For 9 crystals of space group I4/mmm, the formation energy, shear modulus and longitudinal speed of sound have been calculated with MACE-MPA-0, using MACE 0.3.16. The results are collected in the table below.

```
crystal      formation energy (eV/atom)  shear modulus (GPa)  longitudinal speed of sound (km/s)
Rh8Mo                             -0.11               144.35                                 6.3
MnFePt6                           -0.29                93.79                                 4.6
VAl3                              -0.27                80.29                                 7.7
Sc2Zn4FeGe2                       -0.29                40.94                                 5.0
Ge3Te2S                           -0.09                29.94                                 4.1
SrGa2Pd2                          -0.73                21.60                                 3.5
K5Sr2As3                          -0.57                10.59                                 3.4
K5Sr2Sb3                          -0.60                 9.57                                 3.1
K5Sr2Bi3                          -0.53                 8.11                                 2.6
```

The table shows a tendency for longitudinal speed of sound and shear modulus to increase together, though not without exceptions. The comparison of VAl3 with Rh8Mo runs against this tendency. Although the longitudinal speed of sound of VAl3 is higher, at 7.7 km/s compared with 6.3 km/s, its shear modulus of 80.29 GPa is lower than the 144.35 GPa of Rh8Mo.